The table lists the elastic constant C44, density and lattice parameter c of 7 crystals of space group P-31m, calculated with LDA in CP2K 2026.2.

| crystal | C44 (GPa) | density (g/cm³) | c (Å) |
|---|---|---|---|
| ScI3 | 5.5 | 4.986 | 6.658 |
| AsI3 | 2.0 | 5.312 | 6.710 |
| SbI3 | 4.4 | 5.333 | 6.746 |
| BiI3 | 4.8 | 6.029 | 6.778 |
| GeSn2Se6 | 9.5 | 6.069 | 5.945 |
| GaGeTe3 | 7.5 | 6.117 | 6.961 |
| InGeTe3 | 9.7 | 6.236 | 7.017 |

Crystals with a higher density tend to have a higher elastic constant C44 as well. SbI3 departs from this trend: its density of 5.333 g/cm³ exceeds the 4.986 g/cm³ of ScI3, yet its elastic constant C44 of 4.4 GPa is lower than the 5.5 GPa of ScI3. With similar densities of 6.029 g/cm³ and 6.069 g/cm³, BiI3 and GeSn2Se6 still differ markedly in elastic constant C44: 4.8 GPa against 9.5 GPa.